### Calculated ionisation energy, electron affinity and band gap for sheets that contain cadmium

The table lists the ionisation energy, electron affinity and band gap of 7 sheets that contain cadmium, all calculated with r2SCAN+rVV10 in VASP 6.6.1. Before these calculations, we relax the crystal structures with PBE+D3(BJ).

```
crystal                            form  ionisation energy (eV)  electron affinity (eV)  band gap (eV)
Sc2CdSe4                   single layer                     5.7                    4.10            1.6
CdGeI4                         3 layers                     6.1                    3.87            2.2
CdI2                           2 layers                     6.6                    3.87            2.7
CdHgBr4                        2 layers                     7.3                    4.90            2.4
MgCdCl4                        2 layers                     8.3                    3.52            4.8
CdCl2     parallel, Cl over a deeper Cl                     8.4                    3.99            4.4
CdF2              turned 180°, F over F                     9.2                    5.03            4.2
```

The band gap ranges from 1.6 eV for Sc2CdSe4 to 4.8 eV for MgCdCl4. Where the ionisation energy is higher, the band gap tends to be larger too. The tendency fails for CdF2 against MgCdCl4: the ionisation energy of CdF2 is higher (9.2 eV versus 8.3 eV), and still its band gap is smaller (4.2 eV versus 4.8 eV).